# Calculated longitudinal speed of sound and shear modulus of crystals of three elements

We look at 9 crystals of three elements in this table. The columns hold the longitudinal speed of sound and shear modulus. Every value was calculated with UPET using PET-OMat-S.

\begin{tabular}{lrr}
\hline
crystal & longitudinal speed of sound (km/s) & shear modulus (GPa) \\
\hline
YAuSe2 (P3m1) & 2.54 & 10.03 \\
TiMoGe (P3m1) & 4.69 & 27.46 \\
LiPSe2 (P4/mmm) & 4.83 & 28.57 \\
Zr2V3Zn (R-3m) & 4.82 & 29.37 \\
Fe2CoCu (P2/m) & 4.96 & 41.05 \\
PdRuSi (P-62m) & 5.42 & 52.77 \\
TaCrC2 (P-6) & 6.51 & 100.18 \\
RhRu3N (Pm-3m) & 6.54 & 145.75 \\
Ta3WN4 (P-6m2) & 6.40 & 203.36 \\
\hline
\end{tabular}

The shear modulus and the longitudinal speed of sound tend to rise together in this table. A crystal with a higher shear modulus will most often have a higher longitudinal speed of sound. A few may break the pattern. Here is a case that breaks the rule. Zr2V3Zn has a shear modulus of 29.37 GPa, LiPSe2 one of 28.57 GPa. So the shear modulus is higher for Zr2V3Zn. Its longitudinal speed of sound is 4.82 km/s, though, and that is lower than 4.83 km/s for LiPSe2. Which crystal has the highest shear modulus? It is Ta3WN4, at 203.36 GPa. The lowest belongs to YAuSe2, at 10.03 GPa.